### Calculated values of outward shift of the neighbours, maximum shift of a host atom and maximum gap near the Fermi level for aluminium vacancies

Calculations with PBEsol in VASP yield the outward shift of the neighbours, maximum shift of a host atom and maximum gap near the Fermi level for 8 aluminium vacancies. These values make up the table.

```
crystal    crystal structure                                      defect  mean outward shift of neighbours (Å)  max. shift of a host atom (Å)  max. gap near the Fermi level (eV)
AlF3               ReO3 type                Al vacancy, cell of 31 atoms                                   0.0                          0.012                                 7.2
Al5As2P3                 R3m  Al vacancy (site 2 of 5), cell of 29 atoms                                  -0.3                          0.311                                 0.6
ScAlO3                   R32                Al vacancy, cell of 39 atoms                                   0.3                          0.285                                 4.3
Al2GaSb3                  Cm  Al vacancy (site 1 of 3), cell of 35 atoms                                  -0.3                          0.414                                 0.5
Al5InAs6                  Cm  Al vacancy (site 3 of 5), cell of 35 atoms                                  -0.2                          0.600                                 1.1
Al2GaInO6                 Cm  Al vacancy (6-fold site), cell of 29 atoms                                   0.3                          0.470                                 2.5
Al4C3                   R-3m  Al vacancy (site 2 of 2), cell of 27 atoms                                   0.2                          0.302                                 1.6
Al3InAs3P                 Pm  Al vacancy (site 2 of 3), cell of 31 atoms                                  -0.4                          0.916                                 0.3
```

Among these crystals, the Al vacancy in AlF3 reaches the largest maximum gap near the Fermi level. The crystal with the smallest maximum gap near the Fermi level is the Al vacancy in Al3InAs3P. Crystals with a larger outward shift of the neighbours tend to have a larger maximum gap near the Fermi level as well. Compare the Al vacancy in Al2GaInO6 with the Al vacancy in AlF3. The outward shift of the neighbours is 0.3 Å for the Al vacancy in Al2GaInO6 and 0.0 Å for the Al vacancy in AlF3. The maximum gap near the Fermi level, however, is 2.5 eV for the Al vacancy in Al2GaInO6 and 7.2 eV for the Al vacancy in AlF3, so it is smaller for the Al vacancy in Al2GaInO6. For the 3 crystals that contain arsenic, the mean maximum gap near the Fermi level is 0.7 eV. It is 3.2 eV for all other crystals.